# Crystals that contain tin and their elastic constant C11, elastic constant C13 and Poisson's ratio

UPET 0.3.1 was used with PET-OMat-S for all entries. The table holds elastic constant C11, elastic constant C13 and Poisson's ratio. It covers 19 crystals that contain tin.

| crystal | C11 (GPa) | C13 (GPa) | Poisson's ratio |
|---|---|---|---|
| SnPbSbN (P3m1) | 78.8 | 14.5 | 0.402 |
| CuPdSn2 (P-3m1) | 102.7 | 69.7 | 0.387 |
| CuAgSnBi (P3m1) | 76.0 | 42.1 | 0.382 |
| CuAgSn (I4/mmm) | 101.7 | 66.4 | 0.372 |
| SnC4 (R3m) | 386.3 | 144.8 | 0.356 |
| CoCu2AuSn4 (P3m1) | 111.0 | 65.1 | 0.350 |
| Cu2SnSb (P-6m2) | 101.7 | 56.4 | 0.346 |
| VSnBC (P3m1) | 303.6 | 17.0 | 0.340 |
| Ti2CoCuSn2 (P3m1) | 191.8 | 81.4 | 0.319 |
| GeSnTeS (P4/mmm) | 85.0 | 15.6 | 0.305 |
| MnSnO3 (R3c) | 265.9 | 101.5 | 0.299 |
| GeSn2C (P6_3mc) | 93.1 | 43.3 | 0.298 |
| TiCo6Si3Sn3 (P3m1) | 244.8 | 101.6 | 0.297 |
| SnPbTe2 (P4/mmm) | 62.6 | 8.0 | 0.283 |
| MgSnO3 (R-3) | 270.1 | 73.7 | 0.276 |
| BaSnS2 (R-3m) | 73.2 | 35.1 | 0.275 |
| SiSn2 (P3m1) | 82.0 | 22.1 | 0.248 |
| SiGe4Sn (P3m1) | 104.2 | 24.9 | 0.226 |
| Be2GeSnAs4 (I-4) | 103.6 | 41.7 | 0.225 |

- Compare the elastic constant C11 with the elastic constant C13. Crystals with a higher elastic constant C11 mostly have a higher elastic constant C13 too. This is a tendency, not a rule.
- Not every pair fits. VSnBC has the higher elastic constant C11, 303.6 GPa compared with 101.7 GPa for CuAgSn. Its elastic constant C13, 17.0 GPa, is lower than the 66.4 GPa of CuAgSn.
- SnC4 has the highest elastic constant C13 in the table, at 144.8 GPa. SnPbTe2 has the lowest, at 8.0 GPa.
- Split the table into two groups. The 3 crystals that contain cobalt have a mean elastic constant C13 of 82.7 GPa. The rest average 48.6 GPa.